Table of maximum zone-centre phonon frequency without LO shift and formation energy for crystals of three elements

The table lists maximum zone-centre phonon frequency without LO shift and formation energy for 10 crystals of three elements, calculated with MACE-MPA-0 in MACE.

| crystal | structure | max. phonon at Γ, no LO shift (cm⁻¹) | formation energy (eV/atom) |
|---|---|---|---|
| Ga5As3P2 | Cm | 345.12 | -0.38 |
| Ni2AsP | C2/m | 323.91 | -0.35 |
| Ga2CdBi2 | Cmmm | 140.79 | 0.12 |
| InAgO | P4_222 | 502.60 | -0.37 |
| ScNbO4 | I-4m2 | 585.91 | -3.16 |
| HfSi2N3 | I4/mmm | 638.09 | -0.42 |
| Al4Cu2W3 | C222 | 353.19 | 0.18 |
| MgGeO3 | I4/mcm | 813.65 | -2.01 |
| CoIrRu | Imm2 | 186.06 | 0.05 |
| Fe2Co3Pt3 | P4mm | 223.56 | -0.12 |

The formation energy is highest for Al4Cu2W3 (0.18 eV/atom) and lowest for ScNbO4 (-3.16 eV/atom). In this table, a higher formation energy usually comes with a lower maximum zone-centre phonon frequency without LO shift. An exception: Al4Cu2W3 has a higher formation energy than Fe2Co3Pt3 (0.18 eV/atom against -0.12 eV/atom), yet its maximum zone-centre phonon frequency without LO shift is higher (353.19 cm⁻¹ against 223.56 cm⁻¹). Averaged over the 3 crystals that contain oxygen, the formation energy is -1.85 eV/atom, against -0.13 eV/atom for the rest.